## Calculated maximum gap near the Fermi level and distance to the site's neighbours for point defects in crystals that contain nitrogen

This page collects the maximum gap near the Fermi level and distance to the site's neighbours of 10 point defects in crystals that contain nitrogen, as calculated with PBEsol in VASP.

```
crystal   crystal structure                                                                 defect  max. gap near the Fermi level (eV)  mean distance to neighbours (Å)
BN                 wurtzite                                              C-doped, cell of 36 atoms                                 4.5                           1.5802
AlN                wurtzite                      12.5% C, −0.5% biaxial strain in the (0001) plane                                 3.2                           1.9445
Si3N4                 I-43d                                                                12.5% O                                 3.1                           1.8144
Si5SnN8                  Pm                                             Ge-doped, cell of 28 atoms                                 2.8                           1.8691
GaN                wurtzite                                                                 25% Si                                 1.7                           1.8634
GaAlN2                P-4m2                                                                  25% O                                 1.6                           1.9370
YInN2                  R-3m                                              C-doped, cell of 28 atoms                                 1.3                           2.3994
Al5InN6                P3m1                                              O-doped, cell of 48 atoms                                 1.0                           1.9809
YSc2InN4               R-3m                                                                6.25% C                                 0.5                           2.2903
InAlN2                 P3m1  Ge-doped, −0.75% biaxial strain in the (0001) plane, cell of 32 atoms                                 0.2                           1.9519
```

Broadly speaking, crystals whose distance to the site's neighbours is larger mostly have a smaller maximum gap near the Fermi level. Comparing AlN with 12.5% C and GaN with 25% Si shows an exception. The distance to the site's neighbours is larger for AlN with 12.5% C (1.9445 Å) than for GaN with 25% Si (1.8634 Å). The maximum gap near the Fermi level, however, is larger for AlN with 12.5% C (3.2 eV) than for GaN with 25% Si (1.7 eV). The distance to the site's neighbours of AlN with 12.5% C and of Ge-doped InAlN2 is nearly identical, at 1.9445 Å and 1.9519 Å, yet the maximum gap near the Fermi level is 3.2 eV for AlN with 12.5% C and 0.2 eV for Ge-doped InAlN2.